The table lists the density, band gap and lattice parameter a of 6 crystals with the spinel structure that contain sulfur, calculated with PBEsol+D3 in GPAW.

```
crystal,density (g/cm³),band gap (eV),a (Å)
In2CdS4,5.04,1.338,10.74
ZnIn2S4,4.88,1.429,10.48
Al2HgS4,4.78,1.462,10.21
Ga2CdS4,4.63,1.534,10.30
Al2CdS4,3.72,2.490,10.17
ZnAl2S4,3.38,2.348,9.91
```

The density ranged from 3.38 g/cm³ for ZnAl2S4 to 5.04 g/cm³ for In2CdS4. Across the table, the density and the lattice parameter a mostly increased together.

One deviation concerned Al2HgS4 and Ga2CdS4. Although Al2HgS4 had the higher density, with 4.78 g/cm³ against 4.63 g/cm³, its lattice parameter a (10.21 Å) was smaller than that of Ga2CdS4 (10.30 Å). For the 3 crystals that contain aluminium, the mean density came to 3.96 g/cm³. For the remaining crystals it came to 4.85 g/cm³.